Computed lattice parameter a and density of states near the Fermi level for crystals of space group P2_13

Calculated values of the lattice parameter a and density of states near the Fermi level for 8 crystals of space group P2_13 are summarized below. The calculations used r2SCAN as implemented in the unnamed plane-wave code. The mean atomic mass is given for reference and follows from the formula, not from the calculations.

```
crystal   a (Å)  mean atomic mass (u)  DOS within 0.2 eV of the Fermi level (states/eV per atom)
MoGe     4.9708                 84.29                                                      0.693
VGe      4.8422                 61.79                                                      0.483
NbGe     5.1362                 82.77                                                      0.393
NiSi     4.4649                 43.39                                                      0.309
TaGe     5.1088                126.79                                                      0.284
AlAg     5.1046                 67.43                                                      0.234
AlPd     4.8659                 66.70                                                      0.233
AlPt     4.8803                111.03                                                      0.157
```

The values of the lattice parameter a span a range between NiSi, at 4.4649 Å, and NbGe, at 5.1362 Å. In general, the lattice parameter a is larger where the mean atomic mass is higher, with some exceptions. Compared with NbGe, AlPt has a higher mean atomic mass (111.03 u versus 82.77 u) but a lattice parameter a that is smaller (4.8803 Å versus 5.1362 Å), contrary to the general tendency. In the series VGe 4.8422 Å, NbGe 5.1362 Å, TaGe 5.1088 Å, only one element changes, moving down a group of the periodic table, but the lattice parameter a does not change in one direction throughout. Averaged over the 4 crystals that contain germanium, the lattice parameter a is 5.0145 Å. For the remaining crystals, the average is 4.8289 Å.